The table lists the volume per atom and density of 13 crystals of space group Pm-3n. All values were calculated with revPBE in VASP 6.6.1.

<table>
<tr><th>crystal</th><th>volume per atom (Å³)</th><th>density (g/cm³)</th></tr>
<tr><td>Pt</td><td>16.4</td><td>19.7</td></tr>
<tr><td>Ru</td><td>14.4</td><td>11.7</td></tr>
<tr><td>Mo</td><td>16.2</td><td>9.8</td></tr>
<tr><td>Cu</td><td>12.7</td><td>8.3</td></tr>
<tr><td>Te</td><td>29.7</td><td>7.1</td></tr>
<tr><td>In</td><td>29.2</td><td>6.5</td></tr>
<tr><td>Ge</td><td>20.3</td><td>5.9</td></tr>
<tr><td>B</td><td>6.2</td><td>2.9</td></tr>
<tr><td>Al</td><td>17.1</td><td>2.6</td></tr>
<tr><td>Sr</td><td>58.1</td><td>2.5</td></tr>
<tr><td>Cs</td><td>130.0</td><td>1.7</td></tr>
<tr><td>Ca</td><td>44.4</td><td>1.5</td></tr>
<tr><td>Na</td><td>39.7</td><td>1.0</td></tr>
</table>

The largest value of the density is 19.7 g/cm³, for Pt. The smallest is 1.0 g/cm³, for Na. Crystals with a higher density mostly have a smaller volume per atom.

The tendency does not hold for Pt and B. The density of Pt is higher (19.7 g/cm³, against 2.9 g/cm³ for B). Its volume per atom is larger (16.4 Å³, against 6.2 Å³). Density is mean atomic mass divided by volume per atom. Pt has more volume per atom than B. But its mean atomic mass is 195 u, against 11 u. So Pt is the denser one. A further exception is Te compared with Al. The density of Te is higher, 7.1 g/cm³ compared with 2.6 g/cm³. Yet its volume per atom, 29.7 Å³, is larger than the 17.1 Å³ of Al. The atoms of Te take more room than those of Al. They are also heavier, with a mean atomic mass of 128 u against 27 u. That makes Te the denser of the two.